Using UPET 0.3.1 at the PET-OMAD-S level, we obtained the bulk modulus and Debye temperature of 10 crystals of three elements, as listed below.

| crystal | bulk modulus (GPa) | elastic Debye temperature (K) |
|---|---|---|
| GeSnSe2 (P4/mmm) | 62.91 | 243.9 |
| Mg3ZnO4 (Pm-3m) | 172.73 | 788.6 |
| MgNiBi (half-Heusler) | 71.82 | 272.9 |
| Al8RuOs3 (Immm) | 180.77 | 494.9 |
| Li2MgAg3 (P-3m1) | 54.50 | 215.8 |
| Zn3GaN4 (P-43m) | 149.09 | 380.7 |
| CuAu3Sn2 (Immm) | 101.72 | 175.3 |
| In3Ag12Au (Pmmm) | 103.29 | 211.3 |
| BeGeBi2 (P3m1) | 45.34 | 185.0 |
| LiAl2Ir (Heusler) | 130.61 | 371.6 |

Al8RuOs3 shows the highest bulk modulus in the set, 180.77 GPa, and BeGeBi2 the lowest, 45.34 GPa. Across the table, bulk modulus and Debye temperature broadly rise together. One departure from this trend involves CuAu3Sn2 and Li2MgAg3: although the bulk modulus of CuAu3Sn2 is higher (101.72 GPa versus 54.50 GPa), its Debye temperature, 175.3 K, is lower than that of Li2MgAg3, 215.8 K.